Notes on crystals of space group R3c: elastic constant C11 and elastic constant C33

Each row is one of 9 crystals of space group R3c. The columns hold the elastic constant C11 and elastic constant C33. We calculated them in SevenNet with SevenNet-l3i5+D3(BJ).

| crystal | C11 (GPa) | C33 (GPa) |
|---|---|---|
| ZrZnO3 | 261 | 200.56 |
| LiTaO3 | 217 | 246.31 |
| ScAlO3 | 372 | 254.85 |
| ScInO3 | 275 | 213.70 |
| Na3AsSe3 | 47 | 25.05 |
| GaInS3 | 117 | 97.35 |
| AlInO3 | 363 | 240.12 |
| MgSiO3 | 434 | 346.17 |
| NaNbO3 | 191 | 172.92 |

In most cases a higher elastic constant C11 goes with a higher elastic constant C33. The tendency does not always hold. For ScInO3 the elastic constant C11 is 275 GPa, for LiTaO3 it is 217 GPa. The elastic constant C33 of ScInO3 is 213.70 GPa, which is lower than the 246.31 GPa of LiTaO3. The highest elastic constant C11 belongs to MgSiO3 (434 GPa). The lowest elastic constant C11 belongs to Na3AsSe3 (47 GPa).